Given below are band gaps of 9 crystals of space group P-4m2 that contain sulfur, as calculated with PBE using CP2K 2026.2. Structures were relaxed beforehand with PBEsol, not with the method used here. The mean atomic mass is not a calculated result. It follows from the formula.

```
crystal  band gap (eV)  mean atomic mass (u)
HfVS4             0.00                 59.61
HfPtS4            0.00                 83.64
HfSn3S8           0.00                 65.92
HfSnS4            0.00                 70.91
ZrTiS4            0.23                 44.56
ZrHfS4            0.82                 66.33
Zr3HfS8           0.83                 59.05
Zn2TeS            0.99                 72.60
Zn2SeS            1.65                 60.45
```

HfVS4 and Zr3HfS8 have nearly the same mean atomic mass (59.61 u and 59.05 u), but their band gap differs clearly: 0.00 eV against 0.83 eV. The mean atomic mass and the band gap vary independently of each other in this set, as far as can be seen.